For 7 crystals of three elements we calculated the maximum atomic spin moment and density with r2SCAN, using the unnamed code, and the results are collected in the table below.

```
crystal           max. spin moment of an atom (μB)  density (g/cm³)
GdGaO3 (C2/m)                                6.899             7.15
FeSbO4 (Cmmm)                                3.943             6.02
Na2MnN2 (P-3m1)                              2.717             3.07
VSnO2 (R-3m)                                 1.647             6.19
NiAuF6 (P-3)                                 1.640             6.10
HfV3O8 (Immm)                                0.952             6.09
In2CuO4 (spinel)                             0.641             6.68
```

Across the table, the density ranges from 3.07 g/cm³ for Na2MnN2 to 7.15 g/cm³ for GdGaO3. Sorting the crystals by density gives no clear ordering of the maximum atomic spin moment. FeSbO4 and HfV3O8 have nearly the same density (6.02 g/cm³ and 6.09 g/cm³), yet their maximum atomic spin moment differs clearly, 3.943 μB against 0.952 μB.